The maximum zone-centre phonon frequency without LO shift and transverse speed of sound of crystals of three elements

With SevenNet-l3i5 in SevenNet, the maximum zone-centre phonon frequency without LO shift and transverse speed of sound were calculated for 9 crystals of three elements. The results are listed in the table.

| crystal | structure | max. phonon at Γ, no LO shift (cm⁻¹) | transverse speed of sound (km/s) |
|---|---|---|---|
| Al2Co9Ge | P-3m1 | 298.76 | 2.460 |
| Pb7Se2S5 | C2/m | 207.82 | 1.773 |
| Ti2GaN | R3m | 487.76 | 3.312 |
| MgRuN2 | R3m | 587.04 | 2.114 |
| AlNi5As | P4/mmm | 316.29 | 2.706 |
| CoCu2Ag | R3m | 284.90 | 2.144 |
| Ni3AuSn4 | P2/m | 235.48 | 1.675 |
| TaVC2 | P4/mmm | 674.42 | 3.857 |
| In2SbP | P-4m2 | 303.44 | 2.000 |

In most cases, a higher maximum zone-centre phonon frequency without LO shift goes with a higher transverse speed of sound. Exceptions may occur. Against this tendency, the transverse speed of sound of MgRuN2 (2.114 km/s) is lower than that of Al2Co9Ge (2.460 km/s), although MgRuN2 has a higher maximum zone-centre phonon frequency without LO shift (587.04 cm⁻¹ against 298.76 cm⁻¹).